Table of formation energy, density of states near the Fermi level and maximum atomic spin moment for crystals of space group R3m

Below are 11 crystals of space group R3m with their formation energy, density of states near the Fermi level and maximum atomic spin moment. I computed every value in SIESTA at the PBEsol level.

```
crystal,formation energy (eV/atom),DOS within 0.2 eV of the Fermi level (states/eV per atom),max. spin moment of an atom (μB)
Co3Sn2IN,0.049,0.671,0.2
Co3Sn2SeS,-0.314,0.545,0.3
CoNi4AgSn2,0.068,1.011,0.8
CoCu2Ag3Sn2,0.215,0.609,1.5
Co2NiCu2,0.030,0.753,1.6
VBiO3,-1.808,0.609,1.7
Co2Cu4Pt,0.097,0.772,1.7
Fe2AsI,0.214,0.940,2.3
Fe2AsCl,0.081,0.602,2.8
Fe2AsBr,0.278,0.902,2.8
BiFeO3,-1.271,0.507,2.9
```

The formation energy and the maximum atomic spin moment appear unrelated in this set of crystals. The maximum atomic spin moment ranges from 0.2 μB for Co3Sn2IN up to 2.9 μB for BiFeO3. I should point out that these calculations say nothing about whether every crystal listed can actually be made. Some are known only on paper.